The table holds calculated density of states near the Fermi level, degree of spin polarisation near the Fermi level and net spin moment per atom for 10 crystals of space group Imm2. The method was WC, and the program was FLEUR MaX-R8.1. The atomic positions and cells had already been relaxed with PBEsol.

```
crystal     DOS within 0.2 eV of the Fermi level (states/eV per atom)  degree of spin polarisation (%)  net moment per atom (μB)
AlCo2Cu2                                                         0.66                            38.46                       0.5
FeNiPd                                                           0.72                            55.91                       1.2
FeNiPt                                                           0.87                            32.87                       1.2
Co3Pd                                                            0.90                            68.21                       1.4
CoNiCu2                                                          1.07                            65.98                       0.5
FeCoPd                                                           1.08                            73.25                       1.6
FeCoPt                                                           1.11                            60.94                       1.6
TaCo2Ru2W                                                        1.44                             1.56                       0.1
TaCo2Ru2Mo                                                       1.49                             1.55                       0.1
Ni3Pd                                                            1.94                            82.43                       0.6
```

Ni3Pd has the highest density of states near the Fermi level in the table, 1.94 states/eV per atom. The lowest density of states near the Fermi level belongs to AlCo2Cu2, with 0.66 states/eV per atom. Sort the crystals by density of states near the Fermi level. The net spin moment per atom then rises and falls without a clear trend. A similar density of states near the Fermi level does not mean a similar net spin moment per atom. CoNiCu2 and FeCoPd show this. Their density of states near the Fermi level values are 1.07 states/eV per atom and 1.08 states/eV per atom. Their net spin moment per atom values are 0.5 μB and 1.6 μB.